This brief covers 9 crystals that contain silicon. Their Grüneisen parameter, mean nearest-neighbour distance and bulk modulus, as listed in the table, were calculated with PET-OMAD-S in UPET.

```
crystal,Grüneisen parameter at 300 K,mean nearest-neighbour distance (Å),bulk modulus (GPa)
Si2GeSnO8 (Cmmm),1.2,1.82,245.46
Si2As2O (Cmc2_1),0.1,1.94,32.45
SiGe5 (I-4m2),0.7,2.43,68.53
CoRuSi2 (P4/mmm),2.6,2.43,240.71
TaPdSi (Pnma),2.4,2.48,203.18
WSi2 (P6_222),1.8,2.56,215.12
Li4Al4SiGe3 (P-43m),1.2,2.56,58.85
Ta2Si (I4/mcm),1.9,2.59,191.88
SiSn7 (P-43m),0.6,2.70,43.53
```

In general, the bulk modulus is higher where the Grüneisen parameter is larger, although the trend is not strict. The tendency does not hold for TaPdSi and Si2GeSnO8. Although TaPdSi has a larger Grüneisen parameter (2.4, against 1.2 for Si2GeSnO8), its bulk modulus of 203.18 GPa is lower than the 245.46 GPa of Si2GeSnO8. The highest bulk modulus in the table belongs to Si2GeSnO8 (245.46 GPa). The lowest belongs to Si2As2O (32.45 GPa).